### Films with (010) faces: work function and density of states near the Fermi level

Here we consider 7 films with (010) faces and report their work function and density of states near the Fermi level, which were calculated at the PBE+D3(BJ) level with GPAW. The crystal structures entering these calculations had been relaxed with PBEsol in a prior step.

```
crystal,crystal structure,film,work function (eV),DOS within 0.2 eV of the Fermi level (states/eV per atom)
AgAu2(010),Immm,10.2 Å,4.7,0.254
CsRb3Ba2(010),–,"13 Å, Ba at the surface",2.4,1.574
CuAg2Sb(010),Pmn2_1,10.3 Å,4.4,0.289
Ag3O4(010),P2_1/c,13.8 Å,6.1,0.579
AlInBi2(010),Amm2,9.1 Å,4.2,0.630
MgIn2Sb(010),Cm,6.2 Å,4.0,0.343
CsRb(010),–,"13 Å, Cs at the surface",2.2,1.055
```

- On the whole, the work function is smaller where the density of states near the Fermi level is higher, although the trend is not strict.
- Not every pair follows this pattern. Although Ag3O4(010) has a higher density of states near the Fermi level than CuAg2Sb(010), 0.579 states/eV per atom versus 0.289 states/eV per atom, its work function of 6.1 eV is larger than that of CuAg2Sb(010), which is 4.4 eV.
- The mean density of states near the Fermi level is 0.374 states/eV per atom among the 3 crystals that contain silver and 0.900 states/eV per atom among the remaining ones.